The following 12 crystals of space group I4/mmm were calculated with r2SCAN. The program was the unnamed code. The table shows their formation energy, mean nearest-neighbour distance and density. The mean atomic mass is not a result of the calculations. It follows directly from the formula.

\begin{tabular}{lrrrr}
\hline
crystal & formation energy (eV/atom) & mean atomic mass (u) & mean nearest-neighbour distance (Å) & density (g/cm³) \\
\hline
Ag8Sn & 0.015 & 109.07 & 2.89 & 10.09 \\
CdPb2Te2Se & -0.494 & 143.50 & 2.86 & 7.51 \\
BaAg2Ge2 & -0.360 & 99.67 & 2.79 & 7.20 \\
NbPt2 & -0.748 & 161.02 & 2.75 & 16.47 \\
BaZn2P2 & -0.817 & 66.01 & 2.65 & 5.15 \\
V7Mn & -0.037 & 51.44 & 2.53 & 6.68 \\
Ba2Zn3As2O2 & -1.468 & 72.52 & 2.44 & 6.26 \\
SrCa5Nb2O8 & -2.606 & 37.61 & 2.33 & 4.77 \\
Hf2TaC3 & -1.031 & 95.66 & 2.25 & 13.28 \\
ZnIn2F4 & -2.072 & 53.00 & 2.25 & 5.25 \\
ZrW2N3 & -0.484 & 83.49 & 2.14 & 12.93 \\
Sc2PC2 & -0.595 & 28.98 & 1.94 & 3.78 \\
\hline
\end{tabular}

The mean nearest-neighbour distance and the mean atomic mass tend to rise together. Where the mean nearest-neighbour distance is larger, the mean atomic mass is mostly higher too. V7Mn is an exception. Its mean nearest-neighbour distance is larger than that of ZrW2N3 (2.53 Å against 2.14 Å). Yet its mean atomic mass, 51.44 u, is lower than that of ZrW2N3, 83.49 u. Of all entries, Ag8Sn has the largest mean nearest-neighbour distance (2.89 Å). At the other end stands Sc2PC2, with 1.94 Å.

A caution is in order. Calculations like these do not establish that each crystal can be made, and some exist only on paper.